# Calculated maximum zone-centre phonon frequency without LO shift and electronic permittivity of crystals of two elements

The following values are calculated, not measured: maximum zone-centre phonon frequency without LO shift and electronic permittivity for 14 crystals of two elements, obtained with PBE in the unnamed code.

| crystal | max. phonon at Γ, no LO shift (cm⁻¹) | electronic relative permittivity |
|---|---|---|
| GaN (NiAs type) | 574 | 9.338 |
| ZnS (P6_3mc) | 326 | 5.934 |
| ZnS (P3m1) | 326 | 5.934 |
| HfO2 (fluorite) | 563 | 5.304 |
| SnS2 (I-42d) | 338 | 5.215 |
| AlN (rock salt) | 440 | 5.194 |
| CsAu (CsCl type) | 47 | 4.974 |
| Si3N4 (I-43d) | 906 | 4.707 |
| AlN (P6_3/mmc) | 675 | 4.673 |
| MgSe (wurtzite) | 282 | 4.658 |
| Ta2O5 (I4/mmm) | 1016 | 4.108 |
| MgS (P3m1) | 408 | 4.039 |
| Li2O (antifluorite) | 519 | 2.916 |
| ZnF2 (rutile) | 480 | 2.567 |

The electronic permittivity ranges from 2.567 for ZnF2 to 9.338 for GaN. Within this table, knowing the maximum zone-centre phonon frequency without LO shift of a crystal tells one little about its electronic permittivity.